The density and volume per atom given here for 14 crystals that contain hafnium were calculated, with PBE as the method and GPAW 26.7.0 as the code. The mean atomic mass is listed for reference and follows from the formula, not from any calculation. These results say nothing about whether every crystal listed can actually be made. Some of them exist only on paper.

| crystal | structure | density (g/cm³) | mean atomic mass (u) | volume per atom (Å³) |
|---|---|---|---|---|
| Hf3W4Si5 | Cm | 11.611 | 117.6 | 16.82 |
| SrHfRu2Ge2 | Pmn2_1 | 8.716 | 102.3 | 19.48 |
| HfN | rock salt | 13.585 | 96.2 | 11.76 |
| HfMoC | Pnma | 11.060 | 95.5 | 14.34 |
| ZrHfPb2O6 | P4mm | 8.771 | 78.0 | 14.77 |
| HfVWC3 | P-3m1 | 11.668 | 74.9 | 10.66 |
| LiHf4CuS8 | F-43m | 6.045 | 74.4 | 20.42 |
| BaHf2SnO6 | Amm2 | 7.930 | 70.9 | 14.85 |
| CaMgHf2P4 | P4/mmm | 5.821 | 68.2 | 19.44 |
| HfB2 | P6/mmm | 11.087 | 66.7 | 9.99 |
| ZrHfTi2N2 | P2_1 | 7.687 | 65.6 | 14.17 |
| Hf3Si3N8 | Imm2 | 7.587 | 52.3 | 11.44 |
| MgHfO3 | R3c | 7.119 | 50.2 | 11.70 |
| Sr4ZrHfTi2O12 | I4/mmm | 5.658 | 45.4 | 13.32 |

As a rule, the density tends to be higher where the mean atomic mass is higher. Against the tendency, the density of SrHfRu2Ge2 is lower than that of HfVWC3 (8.716 g/cm³ against 11.668 g/cm³), even though SrHfRu2Ge2 has the higher mean atomic mass (102.3 u against 74.9 u).

Although the atoms of SrHfRu2Ge2 are heavier than those of HfVWC3, each one occupies 19.48 Å³ compared with 10.66 Å³. Since density is mean atomic mass over volume per atom, this larger volume is what makes SrHfRu2Ge2 the less dense crystal. The mean atomic mass barely separates HfB2 and ZrHfTi2N2, at 66.7 u and 65.6 u. The density does: 11.087 g/cm³ against 7.687 g/cm³. Of all entries, HfN has the highest density (13.585 g/cm³), while Sr4ZrHfTi2O12 has the lowest (5.658 g/cm³).